Poisson's ratio, density and elastic constant C11 of crystals that contain mercury from calculation

For 13 crystals that contain mercury, the Poisson's ratio, density and elastic constant C11 were calculated with PET-OMAD-S using UPET 0.3.1 and are given below.

```
crystal       structure  Poisson's ratio  density (g/cm³)  C11 (GPa)
HgS            wurtzite           0.3940             7.63      76.43
Hg3SeS2            P3m1           0.3825             7.79      78.47
CdHgS2              R3m           0.3783             6.26      86.43
MgHg2S3           I-4m2           0.3757             5.94      84.99
ZnCd3Hg2Se5S       P3m1           0.3706             6.35      69.97
Cd2HgSe3          I-4m2           0.3703             6.46      75.25
Hg3Te2S            P3m1           0.3674             7.83      65.51
Li5Hg             P-6m2           0.3634             3.22      25.62
Cd3HgTe4          P-4m2           0.3589             6.33      60.69
ZnHgS2              R3m           0.3447             6.20      96.15
HfGaHg            P-6m2           0.3425            13.37     162.84
BeHgS2              R3m           0.3112             5.94      96.92
HgAs2            I4_122           0.3086             7.65      42.87
```

A plot of the Poisson's ratio against the density would show no clear trend for this set.